Computed surface energy and mean nearest-neighbour distance for a set of films with (001) faces that contain tungsten

The surface energy and mean nearest-neighbour distance given here for 11 films with (001) faces that contain tungsten were obtained by calculation, with PBEsol as the method and the unnamed code as the code.

```
crystal         crystal structure    film  surface energy (J/m²)  mean nearest-neighbour distance (Å)
Rh2WO6(001)              P4_2/mnm  18.0 Å                    1.6                                 1.93
W4Mo3(001)                 I4/mmm  11.0 Å                    4.3                                 2.66
TaW6(001)                    C2/m  21.1 Å                    4.1                                 2.69
RuWO4(001)                P-42_1m   5.7 Å                    1.7                                 1.83
WPbO4(001)                 I4_1/a   6.0 Å                    0.3                                 1.90
Nb2W(001)                  I4/mmm   4.9 Å                    2.7                                 2.70
WSi2(001)                  I4/mmm   7.8 Å                    2.8                                 2.55
WMo2(001)                    Cmcm   6.7 Å                    3.4                                 2.65
WO2(001)                   rutile   6.7 Å                    1.9                                 1.92
W2MoSiGe5(001)                 C2  20.2 Å                    1.4                                 2.55
WMo2Si6(001)                 C222   6.6 Å                    2.3                                 2.52
```

Looking at the surface energy column, W4Mo3(001) stands at the top with 4.3 J/m², whereas WPbO4(001), at 0.3 J/m², has the lowest surface energy of the table. The two properties tend to move together: where the mean nearest-neighbour distance is larger, the surface energy is usually higher too.

A counterexample appears with W2MoSiGe5(001) and WO2(001): with 2.55 Å against 1.92 Å, W2MoSiGe5(001) has the larger mean nearest-neighbour distance, and still its surface energy is lower, at 1.4 J/m² compared with 1.9 J/m². If the crystals that contain oxygen are taken separately, their 4 values of surface energy average 1.4 J/m², whereas the others average 3.0 J/m².